### Calculated mean nearest-neighbour distance and surface energy of films with (11-20) faces that contain tungsten

This page collects mean nearest-neighbour distance and surface energy for 12 films with (11-20) faces that contain tungsten. All values come from PET-OMAD-S calculations in UPET.

| crystal | crystal structure | film | mean nearest-neighbour distance (Å) | surface energy (J/m²) |
|---|---|---|---|---|
| Ti2TaW3(11-20) | P3m1 | 6.7 Å | 2.66 | 2.7 |
| ZrWC2(11-20) | P-6m2 | 9.1 Å | 2.13 | 2.7 |
| Nb2WCN2(11-20) | P3m1 | 7.4 Å | 2.10 | 3.1 |
| TaWC(11-20) | P3m1 | 4.6 Å | 2.08 | 3.5 |
| HfVWC3(11-20) | P3m1 | 4.7 Å | 2.07 | 3.3 |
| WMoN2(11-20) | P-6m2 | 4.3 Å | 2.06 | 2.3 |
| WMoC(11-20) | P3m1 | 6.1 Å | 2.05 | 3.4 |
| ZrWN2(11-20) | P-6m2 | 3.7 Å | 2.03 | 1.4 |
| WC(11-20) | wurtzite | 9.4 Å | 2.01 | 2.1 |
| TaWN2(11-20) | P3m1 | 9.1 Å | 1.99 | 1.4 |
| W2CO(11-20) | P3m1 | 5.9 Å | 1.99 | 1.4 |
| WSiC2(11-20) | P3m1 | 6.2 Å | 1.88 | 2.1 |

Crystals with a higher surface energy mostly have a larger mean nearest-neighbour distance as well. One departure is seen for WMoC(11-20), whose surface energy of 3.4 J/m² is higher than the 2.7 J/m² of Ti2TaW3(11-20), while its mean nearest-neighbour distance of 2.05 Å is smaller than the 2.66 Å of Ti2TaW3(11-20). Ti2TaW3(11-20) shows the largest mean nearest-neighbour distance in the table, at 2.66 Å, while WSiC2(11-20) has the smallest, at 1.88 Å.